C-axis lattice thermal conductivity at 300 K and lattice parameter c in crystals of space group I-42d

The following table contains calculated c-axis lattice thermal conductivity at 300 K and lattice parameter c for 17 crystals of space group I-42d. The calculations used PBEsol as implemented in the unnamed plane-wave code.

\begin{tabular}{lrr}
\hline
crystal & c-axis lattice thermal conductivity at 300 K (W/(m K)) & c (Å) \\
\hline
BeGeAs2 & 40.7 & 10.8238 \\
GaAlP2 & 39.6 & 10.9138 \\
In2AsP & 35.1 & 11.9530 \\
Zn2SeS & 18.5 & 10.9782 \\
ZnGeAs2 & 18.4 & 11.1882 \\
CdPbP2 & 15.8 & 11.9132 \\
CdGeP2 & 13.8 & 10.8429 \\
Cd2SeS & 9.7 & 11.8905 \\
GaCuSe2 & 9.4 & 11.0748 \\
InCuSe2 & 7.9 & 11.5993 \\
Mg2TeSe & 7.1 & 12.3241 \\
CdPbAs2 & 6.9 & 12.3644 \\
CdGeAs2 & 6.3 & 11.3103 \\
CdSiAs2 & 6.3 & 10.9621 \\
Cd2TeSe & 4.9 & 12.5531 \\
In2BiAs & 3.7 & 12.7010 \\
Hg2TeSe & 1.1 & 12.6267 \\
\hline
\end{tabular}

A larger lattice parameter c tends to accompany a lower c-axis lattice thermal conductivity at 300 K, though not in every case. Contrary to this tendency, the c-axis lattice thermal conductivity at 300 K of In2AsP (35.1 W/(m K)) is higher than that of CdSiAs2 (6.3 W/(m K)), even though the lattice parameter c of In2AsP (11.9530 Å) is larger than that of CdSiAs2 (10.9621 Å). Although their lattice parameter c is almost equal, 10.9138 Å for GaAlP2 and 10.9621 Å for CdSiAs2, the two differ clearly in c-axis lattice thermal conductivity at 300 K: 39.6 W/(m K) against 6.3 W/(m K).